A computational survey of volume per atom, density and formation energy in crystals that contain titanium

Using GPAW 26.7.0 at the PBEsol level, I obtained the volume per atom, density and formation energy for 8 crystals that contain titanium, as tabulated below. Note on the mass column: these values follow from the formulas and were not computed.

```
crystal,structure,volume per atom (Å³),mean atomic mass (u),density (g/cm³),formation energy (eV/atom)
CaTi2Pb2,P4/nmm,25.1,110.0,7.3,0.13
TiPdSiGe,Pmn2_1,14.8,63.8,7.1,-0.50
SrTi2PbO6,I-42m,12.0,48.7,6.8,-2.79
TiNi,P4/nmm,13.1,53.3,6.7,-0.32
Ti2NiPtSi4,Pm,14.5,57.7,6.6,-0.53
HfTiSn2S8,C2/m,22.0,60.0,4.5,-0.90
Ti4GeC3,P-43m,15.0,37.5,4.2,0.08
NaScTi2O6,P4/mmm,11.0,26.0,3.9,-2.85
```

Of all entries, CaTi2Pb2 has the largest volume per atom (25.1 Å³) and NaScTi2O6 the smallest (11.0 Å³). A larger volume per atom mostly goes along with a higher mean atomic mass in this set. An exception: Ti4GeC3 has a larger volume per atom than TiNi (15.0 Å³ against 13.1 Å³), yet its mean atomic mass of 37.5 u is lower than the 53.3 u of TiNi. Calculations of this type leave open whether each crystal can be made. Several of them are known only on paper.